We calculated the density of states near the Fermi level and mean nearest-neighbour distance for 10 crystals of space group Pmmm and collected the results in the table below. The method was PBEsol, and the program was VASP.

| crystal | DOS within 0.2 eV of the Fermi level (states/eV per atom) | mean nearest-neighbour distance (Å) |
|---|---|---|
| MnFeCoPd | 0.87 | 2.53 |
| ErHfC4 | 0.87 | 1.88 |
| TaCoSi2 | 0.66 | 2.58 |
| Ti3Al5 | 0.58 | 2.74 |
| K3Ag3P2 | 0.50 | 2.75 |
| Ga3Pb5 | 0.48 | 3.24 |
| LiYAgP2 | 0.37 | 2.50 |
| LiLaCdSb2 | 0.37 | 2.99 |
| Al7Pt | 0.33 | 2.73 |
| GaCdB4 | 0.24 | 2.04 |

We also compared the density of states near the Fermi level with the mean nearest-neighbour distance, but in this table the two showed no clear relation.